On the mean nearest-neighbour distance, minimum direct gap and ionisation energy of films with (001) faces

The following table holds calculated mean nearest-neighbour distance, minimum direct gap and ionisation energy for 16 films with (001) faces. The calculations used PBE and were run in VASP.

```
crystal,crystal structure,film,mean nearest-neighbour distance (Å),minimum direct gap (eV),ionisation energy (eV)
YN(001),rock salt,12.3 Å,2.376,0.2,3.2
NaSb(001),P2_1/c,11.2 Å,3.057,0.9,3.5
NaMgAs(001),P4/nmm,14.4 Å,2.849,1.0,3.0
Mg2TeSe(001),–,"12 Å, Se at the surface",2.721,1.1,4.9
Mg2TeS(001),–,"12 Å, S at the surface",2.622,1.1,4.7
SnS2(001),Fd-3m,5.3 Å,2.496,1.3,5.9
Ta3N5(001),Cmcm,15.5 Å,1.978,1.4,4.8
GaBiO3(001),C2/m,20.7 Å,2.053,1.8,5.0
CaMg2ZnO4(001),–,"9 Å, Ca at the surface",2.103,2.0,2.6
GeO2(001),–,"11 Å, O at the surface",1.739,2.0,8.1
K3Ag2F5(001),–,"14 Å, Ag at the surface",2.549,2.6,6.2
MgO(001),rock salt,4.3 Å,2.124,3.3,5.3
ZrO2(001),I4_1/amd,8.1 Å,2.084,3.3,5.9
HfGeO4(001),I4_1/a,10.6 Å,1.848,3.7,7.5
LaNbO4(001),I4_1/a,11.7 Å,1.964,4.0,6.9
KF(001),rock salt,13.6 Å,2.692,5.2,6.0
```

The largest minimum direct gap in the table belongs to KF(001), the smallest minimum direct gap to YN(001). As a tendency, the ionisation energy is higher in those crystals whose minimum direct gap is larger. Compare CaMg2ZnO4(001) and Mg2TeSe(001): the first has the larger minimum direct gap, 2.0 eV against 1.1 eV, but its ionisation energy is lower, 2.6 eV against 4.9 eV. The tendency also fails for KF(001) and GeO2(001). Of the two, KF(001) has the larger minimum direct gap, at 5.2 eV against 2.0 eV, while its ionisation energy (6.0 eV) is lower than that of GeO2(001) (8.1 eV).